## A table of band gap and ionisation energy for films with (10-10) faces

This table shows the band gap and ionisation energy of 10 films with (10-10) faces. None of the values is measured: all were calculated in VASP 6.6.1 with HSE06. Before these calculations, the structures had been relaxed with another method, PBEsol.

```
crystal         crystal structure                     film  band gap (eV)  ionisation energy (eV)
InSb(10-10)              wurtzite                   12.0 Å          1.198                   4.884
LiSbTe2(10-10)              P-3m1                   14.8 Å          1.152                   5.162
Na3Bi(10-10)             P6_3/mmc                    4.7 Å          0.600                   3.013
MgZnSe2(10-10)             P6_3mc                   10.6 Å          2.498                   6.675
ZnTe(10-10)                     –  11 Å, Te at the surface          2.578                   5.630
GaInO3(10-10)            P6_3/mmc                   11.5 Å          2.528                   6.997
BP(10-10)                wurtzite                    5.5 Å          1.704                   5.943
ScAlN2(10-10)                R-3m                    5.3 Å          1.185                   5.030
Zn2TeSe(10-10)                  –   7 Å, Se at the surface          2.868                   6.256
ScGaO3(10-10)            P6_3/mmc                   11.4 Å          2.608                   5.832
```

There is a tendency in the table for the ionisation energy to be higher where the band gap is larger. The tendency is not without exceptions. Compare ScGaO3(10-10) with MgZnSe2(10-10): the band gap of ScGaO3(10-10), 2.608 eV, is larger than the 2.498 eV of MgZnSe2(10-10), and yet the ionisation energy of ScGaO3(10-10), 5.832 eV, is lower than that of MgZnSe2(10-10), 6.675 eV. InSb(10-10) and LiSbTe2(10-10) also go against the tendency. InSb(10-10) has the larger band gap of the two, 1.198 eV compared with 1.152 eV, but its ionisation energy of 4.884 eV is lower than the 5.162 eV of LiSbTe2(10-10). Of all the crystals listed, GaInO3(10-10) has the highest ionisation energy, at 6.997 eV. The lowest ionisation energy belongs to Na3Bi(10-10), at 3.013 eV.